Crystals that contain nickel and their calculated bulk modulus, Young's modulus and mean nearest-neighbour distance

The table below gives bulk modulus, Young's modulus and mean nearest-neighbour distance for 15 crystals that contain nickel. All values were obtained from PET-OMat-S calculations carried out in UPET.

```
crystal      structure  bulk modulus (GPa)  Young's modulus (GPa)  mean nearest-neighbour distance (Å)
Ni3Cu2AuSn2         Pm              135.23                     92                               2.5980
Ni3Pt2Ru3         P4mm              238.80                    314                               2.6092
Ca2NiMoO6        Fm-3m              141.52                    169                               2.0883
ZrNbNi2             Pm              158.12                    127                               2.5993
YAl8Ni4         I4/mmm              118.07                    196                               2.5755
FeNiTeSe          P3m1               71.50                     37                               2.5780
Al4Ni3Ru         Im-3m              171.35                    206                               2.5285
Hf2NbNiSi4          Pm              126.17                    140                               2.4742
Ni4ReMo           C2/m              242.87                    283                               2.5393
NiPdGe2         Pmn2_1              121.95                    116                               2.4406
CoNi4Pd2Pt        P4mm              184.41                    203                               2.5232
Al6NiPt3          P3m1              145.01                    190                               2.5051
Ni3Pt3Sn2        P-4m2              178.42                    159                               2.7285
Ni2CuRu2          C2/m              204.41                    254                               2.5154
Ti2NiPdSi2      P2_1/m              164.98                    213                               2.4243
```

In general, the Young's modulus is higher where the bulk modulus is higher, with some exceptions. ZrNbNi2 runs against this trend. Its bulk modulus is higher than that of YAl8Ni4 (158.12 GPa against 118.07 GPa), yet its Young's modulus is lower (127 GPa against 196 GPa). The 3 crystals that contain ruthenium have a mean bulk modulus of 204.85 GPa, the others one of 149.02 GPa.

These results do not indicate whether the crystals can all be made. Some of them have so far existed only on paper.